# The defect formation energy and gap between filled and empty levels of point defects in crystals that contain rhodium

The table lists the defect formation energy and gap between filled and empty levels of 6 point defects in crystals that contain rhodium, calculated with PBEsol in VASP.

| crystal | crystal structure | defect | defect formation energy (eV) | gap between filled and empty levels (eV) |
|---|---|---|---|---|
| MgZnRh4O8 | F-43m | O vacancy (next to 3 Rh and 1 Zn), cell of 27 atoms | 2.91 | 0.64 |
| LiMnRhO4 | Imma | Mn-on-Rh antisite, cell of 28 atoms | -2.29 | 0.00 |
| Rh2O3 | R-3c | O vacancy, cell of 39 atoms | 1.66 | 0.18 |
| NaRhO2 | R-3m | O vacancy, cell of 27 atoms | 3.03 | 1.04 |
| YRh3C | Pm-3m | C vacancy, cell of 39 atoms | -0.30 | 0.00 |
| RhF3 | R-3c | O interstitial, cell of 33 atoms | 2.02 | 0.78 |

The gap between filled and empty levels mostly follows the defect formation energy: crystals with a higher defect formation energy generally show a larger gap between filled and empty levels. Compare the O vacancy in MgZnRh4O8 with the O interstitial in RhF3: the defect formation energy is higher for the O vacancy in MgZnRh4O8 (2.91 eV) than for the O interstitial in RhF3 (2.02 eV), while the gap between filled and empty levels of the O vacancy in MgZnRh4O8 (0.64 eV) is smaller than that of the O interstitial in RhF3 (0.78 eV). This is an exception to the tendency.